The formation energies shown below were computed for 14 crystals of three elements using PBE in VASP. The mean atomic mass simply reflects the formula of each crystal and is not a calculated result.

| crystal | mean atomic mass (u) | formation energy (eV/atom) |
|---|---|---|
| TiMn4Al8 (I4/mmm) | 37 | -0.293 |
| Ti2SiGe (C2/m) | 49 | -0.497 |
| NiCu2Ag (P2/m) | 73 | 0.139 |
| CrWB8 (C2/m) | 32 | -0.191 |
| Lu2Zn3In3 (Pmm2) | 111 | -0.281 |
| Cd3Te2Se (Imm2) | 112 | -0.506 |
| Li2Ni3C (P4_332) | 34 | -0.121 |
| Hf9Mn8Ni3 (I4/m) | 111 | -0.138 |
| Li5Ta4O8 (F-43m) | 52 | -1.954 |
| TmZn8Cr4 (I4/mmm) | 69 | 0.095 |
| AlIn5P6 (Cm) | 66 | -0.294 |
| LaMnAl4 (Pmma) | 50 | -0.361 |
| MgCd5O6 (P3m1) | 57 | -1.257 |
| Ta2FeB2 (P4/mbm) | 88 | -0.682 |

The formation energy ranges from -1.954 eV/atom for Li5Ta4O8 to 0.139 eV/atom for NiCu2Ag. Within this table, the formation energy and the mean atomic mass show no clear relation to each other. Averaged over the 3 crystals that contain nickel, the formation energy is -0.040 eV/atom, while the remaining crystals average -0.566 eV/atom. Although the formation energy of Ti2SiGe (-0.497 eV/atom) is close to that of Cd3Te2Se (-0.506 eV/atom), the mean atomic mass is quite different: 49 u for Ti2SiGe against 112 u for Cd3Te2Se.